A table of formation energy, density and mean nearest-neighbour distance for crystals of space group P-62m

We calculated the formation energy, density and mean nearest-neighbour distance of 6 crystals of space group P-62m with vdW-DF-cx in SIESTA and list the results below.

```
crystal    formation energy (eV/atom)  density (g/cm³)  mean nearest-neighbour distance (Å)
TaC                           -0.2012            13.32                                2.156
TaP                           -0.3510             9.92                                2.426
V3Cu2TeS6                     -0.8687             5.05                                2.346
V3Au2TeS6                     -0.8691             6.98                                2.383
V3Ag2TeS6                     -0.9313             5.46                                2.401
Rb5NaSe3                      -1.0767             3.29                                3.155
```

Ordered by formation energy, the crystals fall roughly into the same order of density. The trend does not hold for V3Cu2TeS6 relative to V3Au2TeS6. The formation energy is higher for V3Cu2TeS6 (-0.8687 eV/atom) than for V3Au2TeS6 (-0.8691 eV/atom), while the density is lower for V3Cu2TeS6 (5.05 g/cm³) than for V3Au2TeS6 (6.98 g/cm³).